## Calculated surface energy, band gap, mean nearest-neighbour distance and electron affinity for films that contain arsenic

This table gives 10 films that contain arsenic with their surface energy, band gap, mean nearest-neighbour distance and electron affinity, calculated in Quantum ESPRESSO with PBE.

<table>
<tr><th>crystal</th><th>crystal structure</th><th>film</th><th>surface energy (J/m²)</th><th>band gap (eV)</th><th>mean nearest-neighbour distance (Å)</th><th>electron affinity (eV)</th></tr>
<tr><td>In4AsP2N(11-20)</td><td>R3m</td><td>4.1 Å</td><td>0.3</td><td>1.50</td><td>2.3713</td><td>3.85</td></tr>
<tr><td>Ga5AsP4(010)</td><td>Cm</td><td>5.9 Å</td><td>0.7</td><td>0.48</td><td>2.3755</td><td>4.85</td></tr>
<tr><td>Ga2InAsP2(100)</td><td>Imm2</td><td>4.0 Å</td><td>0.5</td><td>1.78</td><td>2.3783</td><td>3.60</td></tr>
<tr><td>GaInAsP(11-20)</td><td>P3m1</td><td>4.1 Å</td><td>0.4</td><td>1.90</td><td>2.4028</td><td>3.65</td></tr>
<tr><td>AlAs(110)</td><td>zinc blende</td><td>10.1 Å</td><td>0.7</td><td>0.81</td><td>2.4636</td><td>4.50</td></tr>
<tr><td>In5As2P3(100)</td><td>I-4m2</td><td>6.4 Å</td><td>0.6</td><td>0.56</td><td>2.5976</td><td>4.44</td></tr>
<tr><td>InAs(110)</td><td>zinc blende</td><td>17.5 Å</td><td>0.5</td><td>0.32</td><td>2.6660</td><td>4.50</td></tr>
<tr><td>In5Sb2As3(100)</td><td>Imm2</td><td>9.0 Å</td><td>0.4</td><td>0.73</td><td>2.7027</td><td>4.01</td></tr>
<tr><td>In2SbAs(11-20)</td><td>P3m1</td><td>9.1 Å</td><td>0.3</td><td>0.87</td><td>2.7056</td><td>4.02</td></tr>
<tr><td>CaCd2As2(11-20)</td><td>P-3m1</td><td>8.9 Å</td><td>0.6</td><td>0.39</td><td>2.7704</td><td>3.87</td></tr>
</table>

Crystals with a larger band gap mostly have a smaller electron affinity, with some exceptions. AlAs(110) and CaCd2As2(11-20) go against this: AlAs(110) has the larger band gap (0.81 eV against 0.39 eV) but the larger electron affinity (4.50 eV against 3.87 eV). Mean band gap: 1.39 eV for the 3 crystals that contain gallium, 0.74 eV for the others.